**Calculated band gap and effective electron mass for crystals of three elements**

The values of band gap and effective electron mass shown here for 14 crystals of three elements were obtained from calculations with AM05, run in VASP. Before these calculations, all structures were relaxed with PBEsol. The mean atomic mass in the table comes from the formula of each crystal rather than from the calculations.

```
crystal,mean atomic mass (u),band gap (eV),electron mass (mₑ)
BaCa2S3 (P-3m1),52,1.88,0.4
Zn3Te2Se (C222_1),88,1.24,0.1
YInO3 (R32),50,2.70,0.3
SrHfO3 (P6_3/mmc),63,3.68,0.6
HfSiC2 (P3m1),58,0.96,0.8
B3PN2 (I-4m2),15,1.11,0.4
SrHfO3 (P4mm),63,3.68,0.6
CaClF (P4/nmm),32,5.59,0.6
Zn3Te2Se (C222),88,1.13,0.1
YGaO3 (R32),41,3.25,0.4
HfPtGe (half-Heusler),149,1.18,1.0
Ge3Te2S (Cm),84,0.43,0.2
TaSbO5 (Pm),55,1.25,0.5
TiSiO4 (I4_1md),23,1.53,1.9
```

No clear connection between band gap and effective electron mass can be seen among these crystals. The mean effective electron mass is 0.1 mₑ for the 3 crystals that contain tellurium and 0.7 mₑ for all other entries.